Calculated values of effective hole mass and minimum direct gap follow for 14 crystals that contain chlorine. Method: r2SCAN. Program: VASP 6.6.1. The structures had been relaxed beforehand with PBE. Mean atomic mass is taken from the formula rather than calculated.

\begin{tabular}{lrrr}
\hline
crystal & mean atomic mass (u) & hole mass (mₑ) & minimum direct gap (eV) \\
\hline
Cs2Sn2Br3Cl3 (Pmmm) & 85 & 0.1 & 0.79 \\
KHfAsCl2 (P-6m2) & 73 & 2.0 & 1.15 \\
In2BrCl (P4/mmm) & 86 & 0.3 & 1.45 \\
Cu5Br4Cl (I4/mmm) & 67 & 0.8 & 1.53 \\
CsPbBr2Cl (P4/mmm) & 107 & 0.2 & 2.07 \\
Tl2BrCl (P4/mmm) & 131 & 0.5 & 2.49 \\
Li2HCl (P4/mbm) & 13 & 0.7 & 3.63 \\
Li6Se2ICl (P4/mmm) & 36 & 0.9 & 4.05 \\
Li6S2ICl (P4/mmm) & 27 & 1.0 & 4.25 \\
Na5Br4Cl (I4/mmm) & 47 & 1.3 & 4.95 \\
K2NaCl3 (I4/mmm) & 35 & 2.0 & 5.57 \\
Na6BrCl5 (Cmmm) & 33 & 1.4 & 5.59 \\
Li5Br4Cl (I4/mmm) & 39 & 1.3 & 5.94 \\
Li4BrCl3 (Cmmm) & 27 & 0.9 & 6.33 \\
\hline
\end{tabular}

Broadly, as the minimum direct gap rises here, the mean atomic mass falls. Not every pair follows the tendency. Li5Br4Cl has a larger minimum direct gap than Li2HCl (5.94 eV and 3.63 eV), but its mean atomic mass is higher (39 u and 13 u). The minimum direct gap ranges from 0.79 eV for Cs2Sn2Br3Cl3 to 6.33 eV for Li4BrCl3.